We computed transverse speed of sound, Poisson's ratio and density with MACE-MPA-0 in MACE 0.3.16 for 14 crystals of three elements, and the table gives the results. The mean atomic mass column is not a result of the calculations but follows from the formula.

| crystal | structure | transverse speed of sound (km/s) | mean atomic mass (u) | Poisson's ratio | density (g/cm³) |
|---|---|---|---|---|---|
| Si2N2O | Imm2 | 5.8 | 20.0 | 0.2885 | 2.668 |
| LuTiB4 | Immm | 5.5 | 44.3 | 0.1411 | 7.447 |
| Re2WO9 | P-3m1 | 4.0 | 58.4 | 0.2739 | 6.992 |
| Al3AsN2 | Cmc2_1 | 4.0 | 30.6 | 0.3246 | 3.701 |
| ScGa5N6 | Cm | 3.9 | 39.8 | 0.2660 | 5.474 |
| Fe2Co3Ni3 | P-4m2 | 3.2 | 58.1 | 0.2916 | 8.570 |
| TaNb3C4 | Imm2 | 3.1 | 63.5 | 0.3800 | 8.963 |
| NbAlO4 | I4_1/a | 2.8 | 30.6 | 0.3944 | 5.030 |
| MgZn2Se3 | P3m1 | 2.3 | 65.3 | 0.3155 | 4.354 |
| TaPO | P2_1/c | 2.1 | 76.0 | 0.3525 | 8.762 |
| ScVSi2 | Pmma | 1.9 | 38.0 | 0.4350 | 4.228 |
| Cd7Se2S5 | R3m | 1.7 | 78.9 | 0.3674 | 4.788 |
| La3Au3As4 | I-43d | 1.7 | 130.7 | 0.3475 | 8.939 |
| Cs2PbCl6 | Fm-3m | 1.2 | 76.2 | 0.2535 | 3.473 |

There is a clear tendency in the table for a higher transverse speed of sound to come with a lower mean atomic mass. The tendency does not hold for Re2WO9 compared with NbAlO4. Although the transverse speed of sound of Re2WO9 is higher, at 4.0 km/s against 2.8 km/s, its mean atomic mass of 58.4 u is higher than the 30.6 u of NbAlO4.